## Calculated effective electron mass, density and effective hole mass of crystals that contain caesium

Calculations with LDA in the unnamed code gave the effective electron mass, density and effective hole mass shown here for 8 crystals that contain caesium.

| crystal | structure | electron mass (mₑ) | density (g/cm³) | hole mass (mₑ) |
|---|---|---|---|---|
| Cs2TiI4BrCl | Cm | 1.10 | 4.912 | 0.516 |
| CsLiTaNbO6 | R3m | 0.84 | 6.539 | 1.623 |
| Cs2CdPbBr6 | Pmm2 | 0.31 | 5.070 | 0.213 |
| Cs2ZnPbBr6 | Pmm2 | 0.26 | 5.024 | 0.239 |
| Cs2Pb2IBr2Cl3 | Pmm2 | 0.25 | 4.789 | 0.198 |
| Cs2MgPbBr6 | Pmm2 | 0.23 | 4.761 | 0.258 |
| CsPbBrCl2 | P4/mmm | 0.17 | 4.607 | 0.132 |
| Cs2Pb2I3Cl3 | Pmmm | 0.15 | 4.865 | 0.141 |

Where the density is higher, the effective electron mass is mostly larger as well. An exception is Cs2CdPbBr6: its density is higher than that of Cs2TiI4BrCl (5.070 g/cm³ against 4.912 g/cm³), but its effective electron mass is smaller (0.31 mₑ against 1.10 mₑ). The density is highest for CsLiTaNbO6 (6.539 g/cm³) and lowest for CsPbBrCl2 (4.607 g/cm³). The 4 crystals that contain chlorine have a mean density of 4.793 g/cm³, the remaining ones a mean of 5.348 g/cm³. For Cs2TiI4BrCl and Cs2Pb2I3Cl3, the density is 4.912 g/cm³ and 4.865 g/cm³ respectively, nearly the same, whereas the effective electron mass is 1.10 mₑ and 0.15 mₑ. With LDA, calculated volumes are usually slightly too small, and the densities correspondingly slightly too large.